**Computed net spin moment per atom and formation energy for crystals that contain chromium**

This brief covers 11 crystals that contain chromium. Their net spin moment per atom and formation energy, as listed in the table, were calculated with PBEsol in VASP. Mean atomic mass is included as a quantity fixed by the formula, independent of the calculations.

| crystal | structure | net moment per atom (μB) | mean atomic mass (u) | formation energy (eV/atom) |
|---|---|---|---|---|
| Ta2CrC3 | C2/m | 0.31 | 75 | -0.3752 |
| Ta4Cr3WN8 | P-6m2 | 0.18 | 73 | -0.8799 |
| Ti2TaCrC2 | P6_3/mmc | 0.36 | 59 | -0.4623 |
| Ti4Ta2CrAlC4 | P-3m1 | 0.19 | 57 | -0.6345 |
| CrMo3N4 | P-3m1 | 0.00 | 49 | -0.6462 |
| CrFe2Si | Heusler | 0.50 | 48 | -0.3397 |
| HfTi5Cr2N8 | I4/mmm | 0.27 | 40 | -1.5937 |
| KCrS2 | R-3m | 0.75 | 39 | -0.9499 |
| Cr2FeCoO6 | R3 | 1.04 | 31 | -1.5568 |
| MnCrO4 | P2_1/m | 0.83 | 28 | -1.8318 |
| KNaCr2F8 | Immm | 0.50 | 27 | -2.6519 |

Of all entries, the net spin moment per atom is largest for Cr2FeCoO6, at 1.04 μB, and smallest for CrMo3N4, at 0.00 μB. In general, the mean atomic mass is lower where the net spin moment per atom is larger, although the trend is not strict. The tendency does not hold for Ta2CrC3 compared with CrMo3N4. Although the net spin moment per atom of Ta2CrC3 is larger, 0.31 μB as opposed to 0.00 μB, its mean atomic mass of 75 u is higher than the 49 u of CrMo3N4. A further exception concerns Ti2TaCrC2 and HfTi5Cr2N8. Ti2TaCrC2 has the larger net spin moment per atom (0.36 μB against 0.27 μB), yet its mean atomic mass (59 u) is higher than that of HfTi5Cr2N8 (40 u).